Using Quantum ESPRESSO and PBE, the mean nearest-neighbour distance and density were calculated for 19 crystals of space group P-6 that contain nitrogen. The results are tabulated below. The mean atomic mass given in the table is derived from the composition alone.

| crystal | mean atomic mass (u) | mean nearest-neighbour distance (Å) | density (g/cm³) |
|---|---|---|---|
| Si3Ge3N8 | 30 | 1.78 | 4.228 |
| TiMoN2 | 43 | 2.01 | 6.732 |
| V3In3N8 | 44 | 1.86 | 4.756 |
| Zr3Sn3N8 | 53 | 2.06 | 5.048 |
| HfCrN2 | 65 | 1.98 | 9.740 |
| TaVN2 | 65 | 2.02 | 10.279 |
| Ta3NbV2N6 | 68 | 2.06 | 10.485 |
| Hf3Sn3N8 | 72 | 2.05 | 6.939 |
| Ta3Nb2VN6 | 72 | 2.07 | 10.673 |
| TaNbCN | 75 | 2.11 | 10.459 |
| TaNbN2 | 75 | 2.10 | 10.879 |
| HfMoN2 | 76 | 2.07 | 10.680 |
| ZrWN2 | 76 | 2.11 | 10.600 |
| Ta2VN3 | 76 | 2.06 | 11.644 |
| Ta2Nb2WMoN6 | 76 | 2.08 | 11.118 |
| TaRuN2 | 78 | 2.04 | 11.580 |
| Ta2NbN3 | 83 | 2.09 | 11.914 |
| Ta2MoN3 | 83 | 2.07 | 12.197 |
| HfWN2 | 98 | 2.07 | 13.777 |

The highest density in the table belongs to HfWN2 (13.777 g/cm³), and the lowest to Si3Ge3N8 (4.228 g/cm³). Taken as a whole, the entries with a higher density also show a higher mean atomic mass in most cases. TaNbN2 and ZrWN2 run counter to this tendency. TaNbN2 has the higher density of the two, 10.879 g/cm³ against 10.600 g/cm³, but a lower mean atomic mass, 75 u against 76 u. The relation used throughout this page is that density equals mean atomic mass over volume per atom. Expressing mass in u and volume in Å³, a factor of 1.6605 converts the ratio to g/cm³. The density rises monotonically along HfCrN2 9.740 g/cm³, HfMoN2 10.680 g/cm³, HfWN2 13.777 g/cm³, in which only one element changes down the group.